Results for crystals that contain manganese: maximum atomic spin moment and minimum direct gap

We calculated the maximum atomic spin moment and minimum direct gap of 11 crystals that contain manganese with PBEsol, running VASP, and the values are set out in the table below.

```
crystal,structure,max. spin moment of an atom (μB),minimum direct gap (eV)
MnZnO3,R32,2.5,1.205
MgMn2O4,Fddd,3.5,0.952
KMnAs,P4/nmm,3.5,0.403
SrMnSbF,P4/nmm,3.5,0.505
KMnBi,P4/nmm,3.9,0.573
HfTiMn2O6,R3,4.3,1.386
MnSiO3,R-3,4.3,2.188
MnGeO3,R-3,4.4,1.148
RbKMn2F6,Fm-3m,4.5,2.661
MnF2,rutile,4.5,2.135
LiMnF3,R-3,4.5,2.734
```

In most cases, a crystal with a larger minimum direct gap than another also had a larger maximum atomic spin moment. This did not hold for MnZnO3 and KMnBi. The minimum direct gap of MnZnO3 was larger (1.205 eV against 0.573 eV), while its maximum atomic spin moment was smaller (2.5 μB against 3.9 μB). The values of the minimum direct gap spanned the range between KMnAs, with 0.403 eV, and LiMnF3, with 2.734 eV. Calculations of this kind did not show whether all of these crystals could be made, and some of them existed only on paper.